# Density of states near the Fermi level and substitution energy across molybdenum-doped crystals that contain selenium

Below you'll find density of states near the Fermi level and substitution energy for 6 molybdenum-doped crystals that contain selenium. These are calculated values (PBE+D3(BJ), run in VASP 6.6.1).

```
crystal,crystal structure,defect,DOS within 0.4 eV of the Fermi level (states/eV per atom),substitution energy (eV)
WSnSe2S2,P3m1,"Mo-doped, cell of 24 atoms",0.2,-0.33
TaWSe4,P-6m2,"Mo-doped, cell of 24 atoms",0.4,-0.39
NbWSe4,P-6m2,"Mo-doped, cell of 24 atoms",0.4,-0.39
VSbSe4,P-6m2,"Mo-doped, cell of 24 atoms",0.5,0.36
NbVSe4,P-6m2,"Mo-doped, cell of 24 atoms",0.5,0.54
NbSeS,P-6m2,"Mo-doped, cell of 24 atoms",0.6,0.64
```

Of all the crystals listed, Mo-doped NbSeS has the highest density of states near the Fermi level and Mo-doped WSnSe2S2 the lowest density of states near the Fermi level: 0.6 states/eV per atom and 0.2 states/eV per atom, respectively. Crystals with a higher substitution energy mostly have a higher density of states near the Fermi level as well, though not in every case.

Mo-doped WSnSe2S2 doesn't fit that tendency. Its substitution energy is higher than that of Mo-doped TaWSe4 (-0.33 eV against -0.39 eV), yet its density of states near the Fermi level is lower (0.2 states/eV per atom against 0.4 states/eV per atom). The 3 crystals that contain tungsten have a mean density of states near the Fermi level of 0.3 states/eV per atom. The rest come to 0.5 states/eV per atom.